Calculated with PBE in the unnamed code: volume per atom and density for 10 crystals of space group P-3m1. The mean atomic mass is fixed by the formula and is not a result of the runs.

```json
[
  {"crystal": "Mg2O5", "volume per atom (Å³)": 10.62, "mean atomic mass (u)": 18.4, "density (g/cm³)": 2.87},
  {"crystal": "Ti2Si3", "volume per atom (Å³)": 16.30, "mean atomic mass (u)": 36.0, "density (g/cm³)": 3.67},
  {"crystal": "SrO2", "volume per atom (Å³)": 14.44, "mean atomic mass (u)": 39.9, "density (g/cm³)": 4.59},
  {"crystal": "Si2As3", "volume per atom (Å³)": 26.70, "mean atomic mass (u)": 56.2, "density (g/cm³)": 3.50},
  {"crystal": "Ga2SnO2", "volume per atom (Å³)": 16.13, "mean atomic mass (u)": 58.0, "density (g/cm³)": 5.97},
  {"crystal": "RbNbP2", "volume per atom (Å³)": 23.24, "mean atomic mass (u)": 60.1, "density (g/cm³)": 4.29},
  {"crystal": "InB2As3", "volume per atom (Å³)": 19.06, "mean atomic mass (u)": 60.2, "density (g/cm³)": 5.25},
  {"crystal": "Cd2S3", "volume per atom (Å³)": 21.34, "mean atomic mass (u)": 64.2, "density (g/cm³)": 5.00},
  {"crystal": "Nb3MoTe8", "volume per atom (Å³)": 28.71, "mean atomic mass (u)": 116.3, "density (g/cm³)": 6.73},
  {"crystal": "Ta3P2", "volume per atom (Å³)": 17.00, "mean atomic mass (u)": 121.0, "density (g/cm³)": 11.81}
]
```

Density spans from 2.87 g/cm³ for Mg2O5 to 11.81 g/cm³ for Ta3P2. A higher density generally goes with a higher mean atomic mass here, though not in every case. Ga2SnO2 and Cd2S3 go against this: Ga2SnO2 has the higher density (5.97 g/cm³ against 5.00 g/cm³) but the lower mean atomic mass (58.0 u against 64.2 u). The lower density of Cd2S3 comes from a larger volume per atom (21.34 Å³, against 16.13 Å³ for Ga2SnO2), which more than makes up for its heavier atoms.